# Films with (010) faces: work function and density of states near the Fermi level

The table below lists the work function and density of states near the Fermi level of 10 films with (010) faces, calculated at the rev-vdW-DF2 level with VASP. Relaxed structures from PBEsol served as the starting point for these calculations.

| crystal | crystal structure | film | work function (eV) | DOS within 0.2 eV of the Fermi level (states/eV per atom) |
|---|---|---|---|---|
| TaW3(010) | Cmmm | 4.5 Å | 4.88 | 1.2 |
| RhPbBi(010) | Ima2 | 13.4 Å | 4.11 | 0.6 |
| CuRuBC(010) | Amm2 | 3.5 Å | 5.01 | 0.8 |
| CoNiSi2(010) | Pmc2_1 | 5.7 Å | 4.60 | 0.7 |
| La2HgSi2Pb(010) | Imm2 | 9.1 Å | 3.45 | 0.4 |
| Fe3CoNiPd(010) | Amm2 | 7.3 Å | 4.85 | 1.0 |
| TiNbSi2(010) | Immm | 4.5 Å | 3.96 | 0.6 |
| CoWP(010) | Pnma | 7.4 Å | 5.07 | 1.0 |
| FeB(010) | Pnma | 8.8 Å | 5.14 | 0.9 |
| HfTaSi(010) | Ima2 | 12.6 Å | 3.76 | 0.8 |

For work function, the extremes are FeB(010) at 5.14 eV and La2HgSi2Pb(010) at 3.45 eV, the former being the largest and the latter the smallest in the table. The data suggest that the density of states near the Fermi level is generally higher for crystals with a larger work function. FeB(010) and TaW3(010) are an exception: the work function of FeB(010) is larger (5.14 eV against 4.88 eV), but its density of states near the Fermi level of 0.9 states/eV per atom is lower than that of TaW3(010) (1.2 states/eV per atom). Another departure from the trend is seen with RhPbBi(010) and HfTaSi(010). The work function of RhPbBi(010) is larger than that of HfTaSi(010) (4.11 eV against 3.76 eV), but the density of states near the Fermi level of RhPbBi(010) is lower, at 0.6 states/eV per atom compared with 0.8 states/eV per atom.